The table lists the maximum gap near the Fermi level and maximum atomic spin moment of 20 point defects in crystals that contain zirconium. We calculate all values with PBE in GPAW. A preceding relaxation with PBEsol provides the crystal structures used here.

| crystal | crystal structure | defect | max. gap near the Fermi level (eV) | max. spin moment of an atom (μB) |
|---|---|---|---|---|
| ZrGeO4 | I4_1/a | Ga-doped, cell of 24 atoms | 3.950 | 0.070 |
| Zr2HfTiO8 | P-42m | La-doped, cell of 24 atoms | 3.314 | 0.080 |
| Zr2SiGeO8 | P-4m2 | Al-doped, cell of 24 atoms | 4.542 | 0.107 |
| Li2ZrF6 | P-31m | Cu interstitial, cell of 28 atoms | 1.764 | 0.150 |
| Zr3HfS8 | P1 | F interstitial, cell of 25 atoms | 0.378 | 0.156 |
| Zr3Ge3N8 | R3 | Ge vacancy, cell of 27 atoms | 1.641 | 0.179 |
| ZrSiO4 | Imm2 | 25% Sb, −1.5% biaxial strain in the (110) plane | 2.769 | 0.186 |
| Zr2HfGeO8 | I-4 | N-doped, cell of 24 atoms | 2.625 | 0.261 |
| Ba2ZrHfO6 | P4/mmm | 16.7% N | 2.094 | 0.268 |
| BaZrO3 | I4/mcm | 16.7% N | 1.796 | 0.272 |
| Li4ZrO4 | Cmcm | 12.5% N | 3.011 | 0.273 |
| ZrHf2TiO8 | P-42m | Li interstitial, cell of 25 atoms | 3.254 | 0.391 |
| ZrHfSi2O8 | I-4 | Si vacancy (site 2 of 2), cell of 23 atoms | 3.765 | 0.431 |
| ZrHfO4 | P2_1 | Hf vacancy, cell of 23 atoms | 3.264 | 0.452 |
| ZrHfGe2O8 | I-4m2 | Ge vacancy (site 2 of 2), cell of 35 atoms | 3.071 | 0.501 |
| ZrTiO4 | I-4m2 | Zr vacancy, −1% biaxial strain in the (001) plane, cell of 29 atoms | 2.257 | 0.620 |
| ZrHf3O8 | Pmm2 | Ta-doped, cell of 24 atoms | 3.942 | 0.652 |
| ZrO2 | P4_2/nmc | 25% Nb, −0.5% biaxial strain in the (001) plane | 3.226 | 0.708 |
| Zr3HfO8 | I-42m | Nb-doped, cell of 24 atoms | 3.349 | 0.710 |
| Ba3ZrTi2O9 | P-3m1 | O interstitial, cell of 31 atoms | 1.153 | 0.772 |

The maximum gap near the Fermi level and the maximum atomic spin moment show no clear relation in this table.